Computed values of minimum direct gap, electron affinity, ionisation energy and surface energy for films with (110) faces

The following table contains minimum direct gap, electron affinity, ionisation energy and surface energy for 13 films with (110) faces. The values were calculated with CP2K 2026.2 at the PBE level.

| crystal | crystal structure | film | minimum direct gap (eV) | electron affinity (eV) | ionisation energy (eV) | surface energy (J/m²) |
|---|---|---|---|---|---|---|
| CaSeO3(110) | Pnma | 10.3 Å | 4.1 | 2.19 | 6.22 | 0.5 |
| Y2Si2O7(110) | C2/m | 5.4 Å | 3.7 | 2.47 | 6.16 | 1.0 |
| LaNO4(110) | I4_1/amd | 10.0 Å | 3.0 | 2.91 | 5.94 | 0.5 |
| Mg2As2O7(110) | C2/m | 15.5 Å | 3.0 | 4.69 | 7.62 | 0.5 |
| MgSiN2(110) | I-42d | 8.2 Å | 2.6 | 2.90 | 5.39 | 2.1 |
| SiO2(110) | C222_1 | 13.1 Å | 2.0 | 4.59 | 6.63 | 1.8 |
| CuCl(110) | zinc blende | 5.7 Å | 1.7 | 3.84 | 5.37 | -0.1 |
| AgGaS2(110) | I-42d | 10.2 Å | 1.6 | 4.31 | 5.88 | 0.3 |
| ZnO(110) | zinc blende | 4.9 Å | 1.5 | 4.41 | 5.94 | 0.9 |
| InP(110) | zinc blende | 6.3 Å | 1.1 | 4.56 | 5.30 | 0.6 |
| Sb4Te3Se3(110) | C2/m | 7.0 Å | 0.8 | 4.22 | 5.04 | 0.2 |
| InN(110) | zinc blende | 5.4 Å | 0.8 | 4.57 | 5.16 | 1.3 |
| InAs(110) | zinc blende | 8.7 Å | 0.8 | 4.11 | 4.89 | 0.4 |

The 6 crystals that contain oxygen have a mean minimum direct gap of 2.9 eV, the others one of 1.3 eV. Where the minimum direct gap is larger, the ionisation energy is, as a rule, higher too. An exception is formed by LaNO4(110) and SiO2(110): the minimum direct gap of LaNO4(110) (3.0 eV) is larger than that of SiO2(110) (2.0 eV), yet its ionisation energy (5.94 eV) is lower than that of SiO2(110) (6.63 eV).